# Crystals of space group P-4m2 and their density, formation energy and volume per atom

We ran MS2 calculations in GPAW 26.7.0 for 10 crystals of space group P-4m2. The table shows the resulting density, formation energy and volume per atom.

| crystal | density (g/cm³) | formation energy (eV/atom) | volume per atom (Å³) |
|---|---|---|---|
| GaAlP2 | 3.2 | -0.5904 | 20.614 |
| GaIn2BP4 | 4.4 | -0.0741 | 20.378 |
| CuAgCl2 | 4.4 | -0.3109 | 22.624 |
| LiInTe2 | 4.8 | -0.6471 | 32.567 |
| SiGeSn2 | 5.1 | 0.1099 | 27.716 |
| ScInN2 | 5.2 | -0.8105 | 14.992 |
| Na2InAuP2 | 5.6 | -0.2467 | 20.787 |
| GaInSb2 | 5.7 | -0.0960 | 31.309 |
| Cd2TeSe | 5.7 | -0.4770 | 31.270 |
| GaInN2 | 6.5 | -0.1463 | 13.583 |

Formation energy and density seem unrelated in this set of crystals. Neither follows the other in a clear way. Of the crystals listed, 3 contain phosphorus. Their density averages 4.4 g/cm³, against 5.3 g/cm³ for the others.